## Calculated minimum optical phonon frequency and volume per atom of crystals that contain sulfur

For 8 crystals that contain sulfur, we calculated the minimum optical phonon frequency and volume per atom with PET-MAD-S 1.6, using UPET. The results are collected in the table below.

```
crystal             min. optical phonon at Γ (cm⁻¹)  volume per atom (Å³)
ZrHfGe2S8 (P422)                              86.91                 19.28
Cd2Hg5S7 (R3m)                                14.07                 25.93
Zr3PtS8 (R-3m)                               −32.64                 22.89
Al4Se2SI (Cm)                                −79.86                 30.24
SnPb2SeS2 (Imm2)                            −122.57                 27.03
In2GeTe2S2 (I-4m2)                          −175.52                 26.75
Pb2AsPS6 (C2/m)                             −220.41                 21.25
Ti2P4S (P-6m2)                              −309.00                 21.85
```

The minimum optical phonon frequency ranges from −309.00 cm⁻¹ for Ti2P4S to 86.91 cm⁻¹ for ZrHfGe2S8. The volume per atom and the minimum optical phonon frequency do not appear to be related in any systematic way here.

A negative number among the phonon frequencies in the table marks an imaginary frequency, and thus a structure that is not stable in this form.